Net spin moment per atom and density of states near the Fermi level of films with (001) faces

The table below holds the net spin moment per atom and density of states near the Fermi level for 6 films with (001) faces. All values are computed with PBEsol in FLEUR. All structures come from an earlier relaxation with LDA, and I used them as they were.

| crystal | crystal structure | film | net moment per atom (μB) | DOS within 0.2 eV of the Fermi level (states/eV per atom) |
|---|---|---|---|---|
| Ni2CuPt2Ir(001) | – | 12 Å, Ir at the surface | 0.2 | 1.45 |
| CoNi2CuPt2(001) | – | 12 Å, Co at the surface | 0.5 | 1.28 |
| MnFeSe2(001) | – | 10 Å, Fe at the surface | 1.7 | 1.15 |
| MnSe(001) | – | 10 Å, Mn at the surface | 2.0 | 0.75 |
| MnZnSe2(001) | – | 10 Å, Zn at the surface | 1.1 | 0.39 |
| GdN(001) | rock salt | 9.8 Å | 3.5 | 0.03 |

- The net spin moment per atom ranges from 0.2 μB for Ni2CuPt2Ir(001) up to 3.5 μB for GdN(001).
- The density of states near the Fermi level and the net spin moment per atom tend to run against each other: where the density of states near the Fermi level is higher, the net spin moment per atom is mostly smaller.
- This does not hold for MnFeSe2(001) and MnZnSe2(001): MnFeSe2(001) has the higher density of states near the Fermi level of the two, 1.15 states/eV per atom against 0.39 states/eV per atom, and still the larger net spin moment per atom, 1.7 μB against 1.1 μB.